For this exercise we calculated the densities of states near the Fermi level of 9 crystals that contain titanium with SCAN, using VASP, and collected the results in the table. Each crystal structure was first relaxed with r2SCAN, and the calculations started from these geometries. The column with the mean atomic mass comes straight from the formula, not from the calculations.

| crystal | structure | mean atomic mass (u) | DOS within 0.2 eV of the Fermi level (states/eV per atom) |
|---|---|---|---|
| TiVSi2 | Pmmm | 38.74 | 0.649 |
| MgTi2Ga | I-4m2 | 47.44 | 1.209 |
| LaTi2BiO6 | R32 | 53.96 | 0.392 |
| Ti3Mo3Si4 | Amm2 | 54.38 | 0.664 |
| Ti2SnC | P6_3/mmc | 56.61 | 0.427 |
| Ti2SiGe3 | Cm | 56.95 | 0.530 |
| HfTiWSi6 | P2 | 64.30 | 0.239 |
| TiTa2MoC2 | P3m1 | 88.29 | 0.543 |
| HfTiWC | P-6m2 | 105.55 | 0.842 |

No crystal in the table exceeds MgTi2Ga in density of states near the Fermi level (1.209 states/eV per atom), and none falls below HfTiWSi6 (0.239 states/eV per atom). For these crystals, the density of states near the Fermi level and the mean atomic mass appear to vary independently of each other.